Computed maximum shift of a host atom and outward shift of the neighbours of point defects in crystals that contain selenium

Using PBEsol within VASP 6.6.1, we calculated the maximum shift of a host atom and outward shift of the neighbours of 9 point defects in crystals that contain selenium. The results are collected in the table.

| crystal | crystal structure | defect | max. shift of a host atom (Å) | mean outward shift of neighbours (Å) |
|---|---|---|---|---|
| Zn3Hg2Se3S2 | R3m | Se vacancy (next to 1 Hg and 3 Zn), cell of 29 atoms | 1.58 | -0.120 |
| RbAuSe | Cmcm | Rb vacancy, +1.5% biaxial strain in the (001) plane, cell of 23 atoms | 0.37 | -0.029 |
| BiSbTe2Se | – | Te-on-Sb antisite, sheet, cell of 20 atoms | 0.35 | 0.101 |
| GeSn4Te4Se | Cm | Ge-on-Te antisite (site 3 of 4), cell of 30 atoms | 0.30 | -0.255 |
| CdHgTeSe | R3m | Te-on-Hg antisite, cell of 28 atoms | 0.20 | 0.098 |
| Cd5HgSeS5 | P3m1 | Cd vacancy (site 1 of 5), cell of 35 atoms | 0.19 | -0.118 |
| Ga2HgSe4 | I-4 | Se-on-Hg antisite, cell of 35 atoms | 0.19 | 0.044 |
| NaSbTeSe | R3m | Sb-on-Na antisite, cell of 28 atoms | 0.17 | -0.129 |
| Sb2Te2Se | – | Sb-on-Se antisite, sheet, cell of 35 atoms | 0.09 | -0.076 |

- Within this table, no clear relation between the outward shift of the neighbours and the maximum shift of a host atom is apparent.
- The largest maximum shift of a host atom in the table, 1.58 Å, belongs to the Se vacancy in Zn3Hg2Se3S2, and the smallest, 0.09 Å, to the Sb-on-Se antisite in Sb2Te2Se.
- A similar outward shift of the neighbours does not imply a similar maximum shift of a host atom, as the case of the Se vacancy in Zn3Hg2Se3S2 (-0.120 Å, 1.58 Å) and the Cd vacancy in Cd5HgSeS5 (-0.118 Å, 0.19 Å) shows.